Fermi velocity and formation energy of crystals of space group P4/mmm

For 12 crystals of space group P4/mmm, Fermi velocity and formation energy were computed at the r2SCAN level with GPAW, as listed below.

| crystal | mean Fermi velocity (×10⁵ m/s) | formation energy (eV/atom) |
|---|---|---|
| GaInTe2 | 7.90 | -0.3001 |
| ZnSnSe2 | 8.79 | -0.3780 |
| Al2CoRu | 4.57 | -0.6137 |
| HgZnTe2 | 7.74 | -0.1239 |
| Ta3Ru | 5.81 | -0.3056 |
| GaHgRe2 | 4.73 | 0.7087 |
| LiMgH2 | 6.76 | -0.0300 |
| NiW | 4.32 | 0.1162 |
| Al2CoRh | 4.96 | -0.8388 |
| CaMnO2 | 5.15 | -2.4722 |
| TiRu2Mo | 4.50 | -0.3064 |
| Pt2SeO | 7.50 | 0.3475 |

The Fermi velocity is highest for ZnSnSe2 at 8.79 ×10⁵ m/s and lowest for NiW at 4.32 ×10⁵ m/s. Fermi velocity and formation energy look unrelated across these entries. Mean Fermi velocity: 4.96 ×10⁵ m/s for the 3 entries that contain ruthenium, 6.43 ×10⁵ m/s for the rest.